Listed here are 9 point defects in crystals that contain tantalum with their change in volume per atom and distance to the site's neighbours, calculated at the CHGNet 0.3.0+D3(BJ) level using the chgnet package.

| crystal | crystal structure | defect | change in volume (%) | mean distance to neighbours (Å) |
|---|---|---|---|---|
| Sr2TaAlO6 | Fm-3m | 8.33% S | 8.3 | 2.357 |
| Ta2O5 | Pmmn | 25% Hf | 2.9 | 2.069 |
| Ta3VO10 | Amm2 | 10% N | 2.4 | 1.960 |
| LaYTa2O8 | P2 | Zr-doped, cell of 24 atoms | 1.2 | 2.155 |
| TaVO5 | Pmm2 | 5% N | 0.4 | 1.602 |
| Li2TaNbO6 | R3 | Ti-doped, cell of 40 atoms | −0.3 | 1.997 |
| ScTaO4 | I4_1md | Ti-doped, cell of 36 atoms | −0.6 | 1.999 |
| Ba4Ta2O9 | P6_3/m | Ti-doped, cell of 30 atoms | −0.8 | 1.858 |
| Y3TaO7 | Cmcm | 16.7% Zr | −2.3 | 2.357 |

Across this set, the distance to the site's neighbours gives no reliable indication of the change in volume per atom.